## Crystals that contain tellurium: Fermi velocities

The table lists the Fermi velocities of 7 crystals that contain tellurium, calculated with optB88-vdW in CP2K. The geometries come from an earlier relaxation with PBEsol. The calculations do not provide the mean atomic mass. It is obtained from the formula of each crystal.

| crystal | structure | mean Fermi velocity (×10⁵ m/s) | mean atomic mass (u) |
|---|---|---|---|
| GaAgTeSe | P4mm | 5.50 | 96 |
| GaAgTeSe | Cm | 6.67 | 96 |
| GaInTeSe | P4mm | 7.86 | 98 |
| HfTeO | P3m1 | 3.27 | 107 |
| GaAuTeSe | P4/mmm | 7.08 | 118 |
| AgInTe2 | R-3m | 6.22 | 119 |
| GaTlTeSe | P4mm | 6.37 | 120 |

The Fermi velocity does not follow the mean atomic mass in any clear way here.